We calculated the band gaps of 12 crystals of space group R3 with PW91, using FLEUR, and list them in the table. All structures had been relaxed with PBE before the properties were calculated with a different method. The column with the mean atomic mass comes from the formula of each crystal, not from the calculations.

```
crystal    band gap (eV)  mean atomic mass (u)
TaWMoN3             0.00                  83.8
Co3IrSi4            0.00                  60.2
SiGe                0.00                  50.4
ScGaIn2O6           2.18                  44.0
AlGaIn2O6           1.96                  42.2
Li2NbBiO6           1.34                  41.2
LuSc2AlO6           4.37                  38.8
Li2TaNbO6           3.52                  38.4
Sc3InO6             3.83                  34.6
Mg2SiSnO6           3.42                  29.1
MgTi2ZnO6           3.23                  28.1
Mg2SiGeO6           4.42                  24.5
```

Averaged over the 9 crystals that contain oxygen, the band gap comes to 3.14 eV. For the remaining crystals the mean is 0.00 eV. The band gap and the mean atomic mass largely run against each other: a larger band gap usually comes with a lower mean atomic mass. Not every pair fits, however. Compared with MgTi2ZnO6, LuSc2AlO6 has the larger band gap, 4.37 eV against 3.23 eV, and still its mean atomic mass of 38.8 u is higher than the 28.1 u of MgTi2ZnO6.